**Ionisation energy, mean nearest-neighbour distance and electron affinity for a set of single layers**

Here we present ionisation energy, mean nearest-neighbour distance and electron affinity for 7 single layers, all calculated with r2SCAN+D4 in VASP.

```
crystal   ionisation energy (eV)  mean nearest-neighbour distance (Å)  electron affinity (eV)
Rb2O                         1.4                                2.753                   0.914
Na2O                         2.6                                2.279                   1.280
Sb2Te2Se                     5.1                                2.982                   4.236
As                           5.7                                2.476                   3.733
Sb2AsPS8                     5.8                                2.156                   4.612
GaInSeS                      6.2                                2.496                   4.702
Bi2S3                        6.6                                2.774                   5.223
```

At the two ends of the electron affinity range sit Bi2S3, with 5.223 eV, and Rb2O, with 0.914 eV. As a general tendency, the ionisation energy is higher in crystals whose electron affinity is larger. Compare Sb2Te2Se and As: the electron affinity is larger for Sb2Te2Se (4.236 eV against 3.733 eV), while the ionisation energy of Sb2Te2Se is lower (5.1 eV against 5.7 eV). On average, the electron affinity is 4.846 eV for the 3 crystals that contain sulfur and 2.541 eV for the others.